Films that contain indium: work function and mean nearest-neighbour distance

For 14 films that contain indium we give the work function and mean nearest-neighbour distance. All values were computed with PBEsol using SIESTA.

| crystal | crystal structure | film | work function (eV) | mean nearest-neighbour distance (Å) |
|---|---|---|---|---|
| Zn3In2(10-10) | – | 11 Å, In at the surface | 3.43 | 2.59 |
| CaIn(100) | I4/mmm | 3.6 Å | 3.69 | 3.07 |
| Mg2InAu(0001) | – | 8 Å, In at the surface | 3.81 | 2.78 |
| In2Pt(111) | antifluorite | 3.7 Å | 3.83 | 2.75 |
| Mg3Zn2In(001) | – | 14 Å, In at the surface | 3.89 | 2.76 |
| Al2InCu3(11-20) | – | 8 Å, In at the surface | 3.92 | 2.51 |
| Al2In(10-10) | CdI2 type | 10.6 Å | 3.94 | 2.84 |
| In2Au(111) | antifluorite | 3.8 Å | 3.96 | 2.81 |
| CaIn2P2(11-20) | P6_3/mmc | 6.0 Å | 4.00 | 2.58 |
| SrIn2(10-10) | P6_3/mmc | 8.7 Å | 4.07 | 3.19 |
| Mg7In2Au3(0001) | – | 13 Å, In at the surface | 4.09 | 2.77 |
| Ta2Al3In3(100) | – | 8 Å, In at the surface | 4.17 | 2.76 |
| In2Cu3Au9Sn4(110) | – | 8 Å, Sn at the surface | 4.47 | 2.78 |
| In2Te3(11-20) | R-3m | 6.4 Å | 4.78 | 2.91 |

The extremes of mean nearest-neighbour distance are SrIn2(10-10) with 3.19 Å and Al2InCu3(11-20) with 2.51 Å. In this table the mean nearest-neighbour distance and the work function show no clear relation.